Longitudinal speed of sound and minimum optical phonon frequency of crystals of space group Imm2: calculated values

For 10 crystals of space group Imm2, I calculated the longitudinal speed of sound and minimum optical phonon frequency with rigid-ion Morse in LAMMPS. The results are in the table below.

| crystal | longitudinal speed of sound (km/s) | min. optical phonon at Γ (cm⁻¹) |
|---|---|---|
| MgZn6O7 | 6.05 | 51.4 |
| Si3Sn2O10 | 6.13 | 33.6 |
| Mg3Zn4O7 | 6.41 | 50.5 |
| BaSc2TiO6 | 6.74 | 121.7 |
| SrCaSn2O6 | 6.77 | 56.3 |
| SrSc2TiO6 | 7.14 | 130.2 |
| SrCaZr2O6 | 7.70 | 72.2 |
| SiGe2SnO8 | 7.81 | 117.7 |
| Mg4Zn3O7 | 7.85 | 114.6 |
| Ti2SiGeO8 | 9.69 | 166.9 |

The minimum optical phonon frequency ranges from 33.6 cm⁻¹ for Si3Sn2O10 to 166.9 cm⁻¹ for Ti2SiGeO8. Crystals with a higher minimum optical phonon frequency tend, on the whole, to have a higher longitudinal speed of sound as well. This does not hold for BaSc2TiO6 and SrCaZr2O6. The minimum optical phonon frequency of BaSc2TiO6 is higher, at 121.7 cm⁻¹ against 72.2 cm⁻¹, but its longitudinal speed of sound is lower, at 6.74 km/s against 7.70 km/s. Comparing SrSc2TiO6 with Mg4Zn3O7 gives a further counterexample: the minimum optical phonon frequency is 130.2 cm⁻¹ for SrSc2TiO6 and 114.6 cm⁻¹ for Mg4Zn3O7, whereas the longitudinal speed of sound is 7.14 km/s for SrSc2TiO6 and 7.85 km/s for Mg4Zn3O7, so the longitudinal speed of sound of SrSc2TiO6 is lower despite its higher minimum optical phonon frequency.